## Calculated change in volume per atom and distance to the site's neighbours of point defects in crystals that contain cobalt

The table covers 14 point defects in crystals that contain cobalt. Its columns give the change in volume per atom and distance to the site's neighbours, as calculated with PET-OMAD-S in UPET 0.3.1.

\begin{tabular}{lrrrr}
\hline
crystal & crystal structure & defect & change in volume (\%) & mean distance to neighbours (Å) \\
\hline
CoSnO2 & R-3m & Sb-doped, cell of 28 atoms & 0.4 & 2.2336 \\
VCoSi & I-4m2 & 12.5\% Ni, −1\% biaxial strain in the (001) plane & 0.1 & 2.3370 \\
CoSe & NiAs type & Fe-doped, cell of 36 atoms & -0.1 & 2.4440 \\
CoNiSi4 & R-3m & Al-doped, cell of 24 atoms & 0.8 & 2.5326 \\
NbCo3 & Cu3Au type & Ta-doped, cell of 32 atoms & 0.0 & 2.5379 \\
SrYCoO4 & I4mm & Ca-doped, cell of 35 atoms & -0.9 & 2.5537 \\
TaCo3 & Cu3Au type & Sc-doped, cell of 32 atoms & 0.3 & 2.5647 \\
Y2CoAgBi2 & R3m & La-doped, cell of 24 atoms & 1.4 & 2.6017 \\
Co3IrSi4 & R3 & Pt-doped, cell of 32 atoms & 0.3 & 2.6056 \\
TaCo2Ru & P4/mmm & 12.5\% Pd & 0.2 & 2.6279 \\
TiCoNiSi3 & R3m & Sc-doped, −1\% biaxial strain in the (0001) plane, cell of 24 atoms & 1.0 & 2.6338 \\
Al3Co & Cu3Au type & 25\% Ni & 0.6 & 2.6761 \\
ZrCo2 & cubic Laves & 12.5\% Nb & -0.9 & 2.8144 \\
Ti3Co2NiSi3 & Amm2 & Mg-doped, cell of 36 atoms & 0.5 & 2.8183 \\
\hline
\end{tabular}

No clear link between the distance to the site's neighbours and the change in volume per atom appears in these data. ZrCo2 with 12.5% Nb and Mg-doped Ti3Co2NiSi3 have nearly the same distance to the site's neighbours, 2.8144 Å and 2.8183 Å. Their change in volume per atom differs clearly, at −0.9 % and 0.5 %. Mg-doped Ti3Co2NiSi3 has the largest distance to the site's neighbours in the table (2.8183 Å). The smallest belongs to Sb-doped CoSnO2 (2.2336 Å).